**Volume per atom, density and formation energy across crystals that contain molybdenum**

Below are r2SCAN values of volume per atom, density and formation energy for 8 crystals that contain molybdenum, obtained with the unnamed plane-wave code. The column of mean atomic mass follows directly from each formula.

```
crystal           volume per atom (Å³)  density (g/cm³)  formation energy (eV/atom)  mean atomic mass (u)
TaMo (CsCl type)                  16.6             13.8                       −0.20                138.45
W7MoN8 (Imm2)                     10.1             15.4                       −0.30                 93.43
MoSi3C4 (P3m1)                    11.0              4.3                       −0.06                 28.53
Nb5MoN6 (P-31m)                   10.7              8.4                       −1.04                 53.71
WMo7N8 (C2/m)                     10.0             10.0                       −0.46                 60.47
NbMoN2 (P-31m)                    10.4              8.7                       −0.83                 54.22
NbMo3CN3 (P3m1)                   10.3              8.8                       −0.63                 54.35
Ti2Mo (I4/mmm)                    16.4              6.5                       −0.05                 63.89
```

The density ranges from 4.3 g/cm³ for MoSi3C4 to 15.4 g/cm³ for W7MoN8. A higher density tends to go with a higher mean atomic mass. An exception is NbMoN2: its density is higher than that of Ti2Mo (8.7 g/cm³ against 6.5 g/cm³), yet its mean atomic mass is lower (54.22 u against 63.89 u). Ti2Mo is less dense than NbMoN2 despite its heavier atoms, because they take up more room (16.4 Å³ against 10.4 Å³ per atom).